### Calculated gap between filled and empty levels, change in volume per atom and distance to the site's neighbours for point defects in crystals that contain hafnium

What follows is a table of 6 point defects in crystals that contain hafnium. The gap between filled and empty levels, change in volume per atom and distance to the site's neighbours in it were calculated at the PBEsol level with VASP 6.6.1.

| crystal | crystal structure | defect | gap between filled and empty levels (eV) | change in volume (%) | mean distance to neighbours (Å) |
|---|---|---|---|---|---|
| Zr2HfTiO8 | P2 | 12.5% As | 0.000 | 7.3 | 2.5662 |
| ZrHfSi2O8 | I-4 | Cl-doped, cell of 24 atoms | 0.063 | 5.2 | 2.2606 |
| HfTiO4 | P2_1/m | Zr-doped, cell of 24 atoms | 3.435 | 3.5 | 2.0246 |
| HfO2 | P4_2/nmc | Ta-doped, cell of 24 atoms | 0.000 | −0.4 | 2.0085 |
| Ba3HfTi2O9 | Amm2 | 5.56% N | 0.000 | 0.5 | 2.0084 |
| Hf2SN2 | P-3m1 | Ti-doped, cell of 30 atoms | 0.637 | −1.0 | 1.9888 |

There is no clear trend linking gap between filled and empty levels and change in volume per atom among the entries here.